# Crystals of space group P4/mmm that contain fluorine: elastic constant C44, band gap and density

We use Quantum ESPRESSO to calculate, with PBEsol, the elastic constant C44, band gap and density of 8 crystals of space group P4/mmm that contain fluorine. The table collects the results.

| crystal | C44 (GPa) | band gap (eV) | density (g/cm³) |
|---|---|---|---|
| K2AlF5 | 11.7 | 6.585 | 2.6 |
| YHF2 | 7.6 | 3.908 | 2.7 |
| CsKF2 | 9.3 | 5.054 | 3.8 |
| Sr2SbF | 23.6 | 0.000 | 4.6 |
| BaSrF4 | 27.7 | 6.484 | 4.7 |
| BaYSe2F | 19.4 | 1.435 | 5.1 |
| Ba2SbF | 19.3 | 0.000 | 5.1 |
| Pb2SbF | 25.5 | 0.000 | 8.6 |

BaSrF4 has the highest elastic constant C44 in the table, 27.7 GPa, and YHF2 has the lowest elastic constant C44, 7.6 GPa. On the whole, the crystals with the higher density also have the higher elastic constant C44. Compare Ba2SbF and Sr2SbF. The density of Ba2SbF is higher, 5.1 g/cm³ against 4.6 g/cm³, but its elastic constant C44 is lower: 19.3 GPa against 23.6 GPa. The 3 crystals that contain antimony have a mean elastic constant C44 of 22.8 GPa, while the others average 15.1 GPa.